### Crystals that contain tin: calculated minimum direct gaps

Calculations with PBE+D2 in ABINIT give the minimum direct gaps listed below for 6 crystals that contain tin. Before these calculations, the structures were relaxed with rev-vdW-DF2. The column of mean atomic mass requires no calculation, as it is determined by the formula. Calculations of this sort leave open whether all these crystals can be made. Some of them have so far existed only on paper.

| crystal | mean atomic mass (u) | minimum direct gap (eV) |
|---|---|---|
| SiSnS2F2 (Pmn2_1) | 41.49 | 1.8 |
| ZnSnO2 (P4mm) | 54.02 | 1.9 |
| SiSnSe2F2 (Pmn2_1) | 57.12 | 1.5 |
| GeSnS2 (P4mm) | 63.86 | 0.6 |
| SiSnTe2F2 (Pmn2_1) | 73.33 | 0.6 |
| Ge5Sn3TeSe7 (Pm) | 87.48 | 0.6 |

For SiSnS2F2 1.8 eV, SiSnSe2F2 1.5 eV, SiSnTe2F2 0.6 eV, where one element is replaced by the next one down its group, the minimum direct gap decreases at each step. As a general tendency, the mean atomic mass is lower where the minimum direct gap is larger. The tendency does not hold for every pair. For ZnSnO2, the minimum direct gap is larger than for SiSnS2F2 (1.9 eV and 1.8 eV), but the mean atomic mass is higher (54.02 u and 41.49 u).